## Calculated elastic constant C11 and elastic constant C33 for crystals of space group P4/mmm that contain fluorine

This brief covers 9 crystals of space group P4/mmm that contain fluorine. The elastic constant C11 and elastic constant C33 in the table come from my PBEsol calculations in VASP.

```
crystal,C11 (GPa),C33 (GPa)
NbSF2,260.28,350.6
NbSeF2,246.72,313.2
ScH2F,118.97,283.8
NbTeF2,227.85,253.7
SrAlS2F,158.12,169.9
Ag2ClF,67.87,120.6
CsGeI2F,58.42,73.2
K2PdF4,48.27,41.6
Cs2CuSbF6,95.36,17.3
```

NbSF2 has the highest elastic constant C33 here (350.6 GPa), while Cs2CuSbF6 has the lowest (17.3 GPa). Crystals with a higher elastic constant C11 mostly have a higher elastic constant C33 as well, though not in every case. Cs2CuSbF6 and CsGeI2F do not fit the tendency. With 95.36 GPa against 58.42 GPa, Cs2CuSbF6 has the higher elastic constant C11, while its elastic constant C33 of 17.3 GPa is lower than the 73.2 GPa of CsGeI2F. The crystals that contain niobium, 3 in number, average 305.8 GPa in elastic constant C33, while the rest average 117.7 GPa.